Point defects in crystals that contain titanium compared by maximum shift of a host atom, defect formation energy and outward shift of the neighbours

This table gives the maximum shift of a host atom, defect formation energy and outward shift of the neighbours of 7 point defects in crystals that contain titanium. The figures were calculated, using SevenNet-0 within SevenNet.

| crystal | crystal structure | defect | max. shift of a host atom (Å) | defect formation energy (eV) | mean outward shift of neighbours (Å) |
|---|---|---|---|---|---|
| HfTi2 | P-3m1 | Ti vacancy (next to 3 Hf and 9 Ti), cell of 23 atoms | 0.18 | 1.92 | -0.06 |
| Ti5Al2C3 | R-3m | Al-on-Ti antisite (site 3 of 3), cell of 40 atoms | 0.04 | 1.76 | 0.01 |
| TiN | Immm | N vacancy, +1% biaxial strain in the (110) plane, cell of 31 atoms | 0.09 | 2.69 | 0.09 |
| TiPtGe | R3m | Pt-on-Ge antisite, −0.5% biaxial strain in the (111) plane, cell of 24 atoms | 0.19 | 0.72 | 0.10 |
| SrTiO3 | Amm2 | Ti vacancy, cell of 29 atoms | 0.17 | 14.29 | 0.10 |
| TiRuO4 | P-42_1m | O vacancy (next to 2 Ru and 1 Ti), cell of 23 atoms | 0.20 | 3.03 | 0.16 |
| ZrTi3O8 | C222 | O vacancy (site 1 of 3), cell of 35 atoms | 0.29 | 3.95 | 0.26 |

The largest maximum shift of a host atom in the table belongs to the O vacancy in ZrTi3O8, at 0.29 Å, and the smallest to the Al-on-Ti antisite in Ti5Al2C3, at 0.04 Å. As a general trend, a crystal with a larger maximum shift of a host atom tends to have a larger outward shift of the neighbours too. One case running against this is the Ti vacancy in HfTi2, whose maximum shift of a host atom (0.18 Å) exceeds that of the N vacancy in TiN (0.09 Å) while its outward shift of the neighbours (-0.06 Å) is smaller than that of the N vacancy in TiN (0.09 Å). Of the crystals in the table, 3 contain oxygen. Their maximum shift of a host atom averages 0.22 Å, against 0.12 Å for the others.

Here the defects carry no charge, and the energies assume that atoms are exchanged with the pure elements.